This entry gives Poisson's ratio and lattice parameter c for 12 crystals of space group Amm2. The values come from LDA calculations in CP2K.

```
crystal	Poisson's ratio	c (Å)
Cd4Te3Se	0.354	12.6662
AlGaIn2Sb3As	0.278	12.3412
GaIn3BiAs3	0.313	12.2987
GaIn3SbAs3	0.290	12.1157
In2IBr	0.308	12.0795
Al2In2As3P	0.281	11.5503
Al4SbAs3	0.258	11.4726
Ca2InSb	0.269	11.4653
Ca2CdSb	0.239	11.4444
Si5GeSn2	0.229	11.3491
Al4As3P	0.260	11.1521
Al4AsP3	0.264	10.9559
```

The Poisson's ratio follows the lattice parameter c in most cases. A larger lattice parameter c tends to mean a higher Poisson's ratio. Compare AlGaIn2Sb3As with In2IBr. AlGaIn2Sb3As has the larger lattice parameter c (12.3412 Å against 12.0795 Å), but its Poisson's ratio is lower (0.278 against 0.308). The Poisson's ratio of Cd4Te3Se is 0.354, the highest here. The Poisson's ratio of Si5GeSn2 is 0.229, the lowest here.